Using UPET, we computed the elastic constant C11, bulk modulus and transverse speed of sound of 13 crystals of space group Fm-3m at the PET-OMat-S level. The results are listed in the table.

\begin{tabular}{lrrr}
\hline
crystal & C11 (GPa) & bulk modulus (GPa) & transverse speed of sound (km/s) \\
\hline
Rb2WI6 & 11.9 & 8.5 & 1.0 \\
Rb2CuPbBr6 & 33.2 & 24.7 & 1.3 \\
K2PtCl6 & 21.7 & 13.1 & 1.5 \\
AlPd7 & 187.9 & 161.8 & 2.0 \\
Cu7W & 183.1 & 155.4 & 2.0 \\
K6MnCl8 & 32.6 & 16.0 & 2.1 \\
Cd6Mo & 111.9 & 72.3 & 2.2 \\
Pd7W & 257.9 & 197.1 & 2.4 \\
TiMo3 & 286.6 & 214.3 & 2.5 \\
Li6MnCl8 & 42.5 & 26.2 & 2.7 \\
La2MnFeO6 & 147.8 & 113.2 & 2.8 \\
Rh7W & 390.1 & 257.8 & 3.3 \\
Ba2YNbO6 & 260.4 & 132.8 & 3.6 \\
\hline
\end{tabular}

- For the majority of entries, a crystal whose elastic constant C11 is higher than that of another also has a higher transverse speed of sound.
- Comparing AlPd7 and Li6MnCl8 shows a deviation from this behaviour, since AlPd7 combines a higher elastic constant C11 (187.9 GPa against 42.5 GPa) with a transverse speed of sound that is lower (2.0 km/s against 2.7 km/s).
- The same kind of exception also holds for Pd7W and La2MnFeO6, where the elastic constant C11 of Pd7W (257.9 GPa) is higher than that of La2MnFeO6 (147.8 GPa), although the transverse speed of sound of Pd7W (2.4 km/s) is lower than the 2.8 km/s of La2MnFeO6.
- Pd7W and Ba2YNbO6 have nearly the same elastic constant C11 (257.9 GPa and 260.4 GPa) but clearly different values of the transverse speed of sound (2.4 km/s and 3.6 km/s).